Crystals of space group P6_3/mmc and their calculated density and volume per atom

The table gives the density and volume per atom calculated for 7 crystals of space group P6_3/mmc. The calculations were performed with VASP at the PBE level. The values of the mean atomic mass follow from the formula of each crystal and are not computed quantities.

| crystal | mean atomic mass (u) | density (g/cm³) | volume per atom (Å³) |
|---|---|---|---|
| KH | 20 | 1.219 | 27.3 |
| IrSn3 | 137 | 8.618 | 26.4 |
| ScTe | 86 | 5.605 | 25.6 |
| KMo2 | 77 | 5.366 | 23.8 |
| Mg3H | 18 | 1.548 | 19.8 |
| RuAs3 | 81 | 7.027 | 19.2 |
| BSe | 45 | 5.600 | 13.3 |

A tendency for the mean atomic mass to be higher in crystals whose density is higher can be seen in the table. An exception is found for Mg3H and KH. The density of Mg3H is higher (1.548 g/cm³ against 1.219 g/cm³), yet its mean atomic mass is lower (18 u against 20 u). Although the atoms of KH are heavier, KH is less dense than Mg3H. This is explained by the larger volume per atom of KH, 27.3 Å³ against 19.8 Å³, since the density is given by the mean atomic mass divided by the volume per atom.